### Crystals of space group Cmmm, net spin moment per atom, degree of spin polarisation near the Fermi level and density of states near the Fermi level

The data set covers 9 crystals of space group Cmmm. For each of them the table gives the net spin moment per atom, degree of spin polarisation near the Fermi level and density of states near the Fermi level, calculated with PBE in VASP 6.6.1. The structures used here had already been relaxed with PBEsol.

| crystal | net moment per atom (μB) | degree of spin polarisation (%) | DOS within 0.2 eV of the Fermi level (states/eV per atom) |
|---|---|---|---|
| Fe7Ni | 2.2 | 17 | 1.1 |
| Fe5Ni | 1.9 | 14 | 1.0 |
| FeCuCl4 | 0.7 | 7 | 0.7 |
| NaMnH4 | 0.5 | 69 | 0.2 |
| NbCrSe4 | 0.4 | 35 | 0.5 |
| NbCrTe4 | 0.4 | 20 | 0.7 |
| NbCrS4 | 0.4 | 31 | 0.5 |
| VSnS4 | 0.2 | 68 | 0.4 |
| ZrFeH2 | 0.1 | 14 | 0.6 |

In this table Fe7Ni reaches the highest density of states near the Fermi level, 1.1 states/eV per atom, while NaMnH4 has the lowest density of states near the Fermi level, 0.2 states/eV per atom. Crystals with a higher density of states near the Fermi level mostly have a lower degree of spin polarisation near the Fermi level. This does not hold for Fe7Ni and FeCuCl4: Fe7Ni has the higher density of states near the Fermi level of the two, 1.1 states/eV per atom against 0.7 states/eV per atom, and still the higher degree of spin polarisation near the Fermi level, 17 % against 7 %. Averaged over the 4 crystals that contain iron, the density of states near the Fermi level is 0.8 states/eV per atom. For the rest it is 0.5 states/eV per atom.